The table lists the maximum gap near the Fermi level and maximum shift of a host atom of 17 point defects in crystals that contain cadmium, calculated with r2SCAN in VASP 6.6.1.

```
crystal	crystal structure	defect	max. gap near the Fermi level (eV)	max. shift of a host atom (Å)
MgCd3Se2S2	Cmm2	Cd vacancy (site 2 of 2), cell of 31 atoms	1.6	0.1
Zn2Cd2SeS3	Pm	Se interstitial, cell of 33 atoms	1.5	1.1
ZnCdTe2	P-4m2	O interstitial, cell of 33 atoms	1.4	0.6
Zn2Cd2Se3S	Pm	S-on-Se antisite (site 3 of 3), cell of 32 atoms	1.4	0.1
Cd2SeS	P3m1	S vacancy (site 3 of 3), cell of 35 atoms	1.3	0.8
Mg2Cd3Te5	R3m	Te vacancy (site 3 of 5), cell of 29 atoms	1.3	0.5
Mg2Zn2CdO5	R3m	Cd-on-Zn antisite (site 1 of 2), cell of 30 atoms	1.0	0.2
ZnCd4Te5	R3m	Cd vacancy (site 4 of 4), cell of 29 atoms	1.0	0.3
Cd5HgSe3S3	P3m1	Cd interstitial, cell of 37 atoms	0.9	1.7
CdTe	wurtzite	Te-on-Cd antisite, cell of 36 atoms	0.9	0.3
MgZnCd4Se6	Cm	Mg interstitial, cell of 37 atoms	0.9	3.2
Cd2HgTe3	I-4m2	Cd vacancy, cell of 29 atoms	0.7	0.3
Cd3TeSeS	P3m1	S vacancy, cell of 23 atoms	0.6	1.0
ZnCd5Se4S2	P3m1	Zn interstitial, cell of 37 atoms	0.6	0.1
MgCdHgSe3	P3m1	Hg-on-Mg antisite, cell of 24 atoms	0.5	0.1
CdSe2	Pa-3	Se-on-Cd antisite, cell of 24 atoms	0.5	0.0
Cd2AsP3	C2	P-on-Cd antisite, cell of 24 atoms	0.4	0.3
```

The largest maximum shift of a host atom in the table belongs to the Mg interstitial in MgZnCd4Se6, at 3.2 Å, and the smallest maximum shift of a host atom to the Se-on-Cd antisite in CdSe2, at 0.0 Å. The data give no clear sign that the maximum shift of a host atom depends on the maximum gap near the Fermi level.